Table of maximum atomic spin moment and formation energy, crystals of 5 elements

Calculation setup: PBEsol, code unnamed. The table gives maximum atomic spin moment and formation energy for 9 crystals of 5 elements.

```json
[
  {"crystal": "BaSrVSbO6", "structure": "Pm", "max. spin moment of an atom (μB)": 0.40, "formation energy (eV/atom)": -2.31},
  {"crystal": "ScCrFeCoO6", "structure": "R3", "max. spin moment of an atom (μB)": 3.63, "formation energy (eV/atom)": -1.91},
  {"crystal": "Li2V2MnFeO8", "structure": "C2/m", "max. spin moment of an atom (μB)": 3.79, "formation energy (eV/atom)": -2.06},
  {"crystal": "Sr2MnAlO5F", "structure": "Pmmm", "max. spin moment of an atom (μB)": 2.32, "formation energy (eV/atom)": -2.79},
  {"crystal": "TiTaAl3Co6Ni", "structure": "Pmm2", "max. spin moment of an atom (μB)": 1.41, "formation energy (eV/atom)": -0.33},
  {"crystal": "Fe6CoNi2Pd2Pt", "structure": "Cm", "max. spin moment of an atom (μB)": 2.80, "formation energy (eV/atom)": -0.03},
  {"crystal": "Sr2ScMnO5F", "structure": "Pmmm", "max. spin moment of an atom (μB)": 2.34, "formation energy (eV/atom)": -2.89},
  {"crystal": "HfNbVIrO8", "structure": "Pmmm", "max. spin moment of an atom (μB)": 0.99, "formation energy (eV/atom)": -2.31},
  {"crystal": "KEuHfNbO6", "structure": "F-43m", "max. spin moment of an atom (μB)": 6.73, "formation energy (eV/atom)": -2.99}
]
```

There is no discernible trend of formation energy with maximum atomic spin moment among these entries. The highest formation energy in the table belongs to Fe6CoNi2Pd2Pt (−0.03 eV/atom), the lowest to KEuHfNbO6 (−2.99 eV/atom).